All work function, maximum atomic spin moment and mean nearest-neighbour distance values in the following table come from PBE calculations in the unnamed plane-wave code. The table covers 9 films that contain chromium.

| crystal | crystal structure | film | work function (eV) | max. spin moment of an atom (μB) | mean nearest-neighbour distance (Å) |
|---|---|---|---|---|---|
| ZrHfCrN3(110) | I4mm | 4.5 Å | 2.65 | 2.4 | 2.131 |
| Cr2Fe3Sb10(001) | – | 8 Å, Cr at the surface | 4.06 | 3.4 | 2.571 |
| MnCrAlSb(001) | P2_1 | 5.0 Å | 4.15 | 3.3 | 2.635 |
| Cr2NiTe4(001) | C2/m | 17.9 Å | 4.61 | 3.1 | 2.642 |
| CrCo2Si(110) | Heusler | 6.0 Å | 4.70 | 2.5 | 2.373 |
| Cr3Te4(001) | C2/m | 6.1 Å | 4.78 | 2.8 | 2.562 |
| CrSb(10-10) | NiAs type | 13.9 Å | 4.79 | 3.0 | 2.724 |
| CrAgTe2(11-20) | R3m | 6.2 Å | 4.86 | 3.2 | 2.693 |
| Li2CrO3(010) | Cc | 12.7 Å | 4.86 | 2.0 | 1.858 |

No crystal in the table has a maximum atomic spin moment above that of Cr2Fe3Sb10(001) (3.4 μB) or below that of Li2CrO3(010) (2.0 μB). A larger mean nearest-neighbour distance tends to come with a larger maximum atomic spin moment here, although the pattern is not strict. Compare CrSb(10-10) with Cr2Fe3Sb10(001): with mean nearest-neighbour distance values of 2.724 Å and 2.571 Å, the mean nearest-neighbour distance of CrSb(10-10) is larger. Its maximum atomic spin moment, however, is smaller, at 3.0 μB against 3.4 μB. Among the 3 crystals that contain antimony, the maximum atomic spin moment averages 3.2 μB. The remaining crystals average 2.7 μB.